**Crystals of space group Imma that contain tin: longitudinal speed of sound, transverse speed of sound and lattice parameter a**

The following table collects the longitudinal speed of sound, transverse speed of sound and lattice parameter a for 6 crystals of space group Imma that contain tin. Every entry comes from a calculation with SevenNet-0 in SevenNet.

```
crystal    longitudinal speed of sound (km/s)  transverse speed of sound (km/s)  a (Å)
TiSnS4                                   4.03                             2.182  6.994
MnCo2Sn3                                 4.49                             2.112  8.870
Sn2BiSbO7                                5.71                             2.970  7.549
MgZnSnO4                                 6.13                             3.033  6.117
CaTa2SnO7                                6.02                             3.382  7.487
MoSnS4                                   3.28                             1.734  6.651
```

Comparing lattice parameter a with longitudinal speed of sound, we find no clear relation between the two in this table. The largest lattice parameter a in the table belongs to MnCo2Sn3 (8.870 Å). The smallest belongs to MgZnSnO4 (6.117 Å).